The table below lists the density, elastic constant C33 and Poisson's ratio of 10 crystals of space group P6/mmm, calculated with r2SCAN in the unnamed plane-wave code.

```json
[
  {"crystal": "MoO3", "density (g/cm³)": 4.017, "C33 (GPa)": 544.25, "Poisson's ratio": 0.24},
  {"crystal": "Ti", "density (g/cm³)": 4.672, "C33 (GPa)": 269.55, "Poisson's ratio": 0.25},
  {"crystal": "ScNbB4", "density (g/cm³)": 5.267, "C33 (GPa)": 434.69, "Poisson's ratio": 0.12},
  {"crystal": "TiNbB4", "density (g/cm³)": 5.747, "C33 (GPa)": 466.33, "Poisson's ratio": 0.15},
  {"crystal": "LiCu2", "density (g/cm³)": 6.019, "C33 (GPa)": 205.89, "Poisson's ratio": 0.38},
  {"crystal": "HfAl2", "density (g/cm³)": 7.374, "C33 (GPa)": 211.05, "Poisson's ratio": 0.25},
  {"crystal": "LaAg2", "density (g/cm³)": 7.944, "C33 (GPa)": 50.88, "Poisson's ratio": 0.37},
  {"crystal": "LaAg3B2", "density (g/cm³)": 8.349, "C33 (GPa)": 148.79, "Poisson's ratio": 0.31},
  {"crystal": "ThLaAg4", "density (g/cm³)": 9.373, "C33 (GPa)": 68.92, "Poisson's ratio": 0.35},
  {"crystal": "ThRu3B2", "density (g/cm³)": 11.414, "C33 (GPa)": 403.51, "Poisson's ratio": 0.30}
]
```

The highest Poisson's ratio in the table belongs to LiCu2, at 0.38. The lowest belongs to ScNbB4, at 0.12. There is a general tendency for the elastic constant C33 to be lower in crystals whose Poisson's ratio is higher. Comparing MoO3 with ScNbB4 gives a counterexample. The Poisson's ratio is higher for MoO3 (0.24 against 0.12), while the elastic constant C33 is higher (544.25 GPa against 434.69 GPa). Averaged over the 3 crystals that contain lanthanum, the Poisson's ratio is 0.34. For the others the average is 0.24.